Volume per atom and lattice parameter c across a set of crystals of the WC type

The table summarizes r2SCAN results from VASP for the volume per atom and lattice parameter c of 11 crystals of the WC type.

| crystal | volume per atom (Å³) | c (Å) |
|---|---|---|
| ScN | 11.751 | 2.8229 |
| PdRu | 14.205 | 4.4162 |
| CuPt | 13.700 | 4.2995 |
| SnC | 14.484 | 3.0341 |
| ZrTe | 24.273 | 3.8684 |
| GeC | 11.098 | 2.7579 |
| TiTa | 17.904 | 4.8472 |
| TiNb | 17.866 | 4.8633 |
| AgMo | 16.298 | 4.9641 |
| CuIr | 13.237 | 4.2963 |
| CrN | 7.993 | 2.5876 |

Looking down the table, the crystals with a larger lattice parameter c mostly show a larger volume per atom as well. PdRu does not fit this tendency: its lattice parameter c is larger than that of ZrTe (4.4162 Å against 3.8684 Å), yet its volume per atom is smaller (14.205 Å³ against 24.273 Å³).

A similar case is CuPt compared with SnC. Although the lattice parameter c of CuPt is larger (4.2995 Å versus 3.0341 Å), its volume per atom is smaller, at 13.700 Å³ compared with 14.484 Å³. The volume per atom spans from 7.993 Å³ for CrN up to 24.273 Å³ for ZrTe.